Computed volume per atom and density of crystals of four elements

The table below lists the volume per atom and density of 11 crystals of four elements, calculated with r2SCAN in VASP 6.6.1. The mean atomic mass follows from the formula alone and was not calculated.

| crystal | structure | volume per atom (Å³) | density (g/cm³) | mean atomic mass (u) |
|---|---|---|---|---|
| Al3In2B3N8 | Pm | 9.69 | 4.87 | 28.44 |
| Hf2Ti4C3N3 | Cm | 10.59 | 8.18 | 52.21 |
| Al3In2BN6 | Cm | 11.09 | 5.06 | 33.79 |
| HfNb3Si2C6 | P3m1 | 13.19 | 6.14 | 48.79 |
| Zr2Pd12Si3Ge | P-6 | 15.12 | 9.86 | 89.80 |
| Ta3Nb3As4C2 | P-3m1 | 15.56 | 10.19 | 95.44 |
| Ti3NiPt2Ge3 | I-4m2 | 16.67 | 8.97 | 90.04 |
| CaSiAsP | I2_12_12_1 | 22.91 | 3.15 | 43.51 |
| CdHgSn2Se2 | Pmma | 26.93 | 7.28 | 118.06 |
| ZnSnSbAs | P-4 | 28.36 | 5.57 | 95.19 |
| GaInBiAs | Cm | 30.14 | 6.45 | 117.11 |

On the whole, the volume per atom follows the mean atomic mass: where the mean atomic mass is higher, the volume per atom is usually larger too. One departure from the trend: Zr2Pd12Si3Ge has a higher mean atomic mass than CaSiAsP (89.80 u versus 43.51 u), while its volume per atom is smaller (15.12 Å³ versus 22.91 Å³).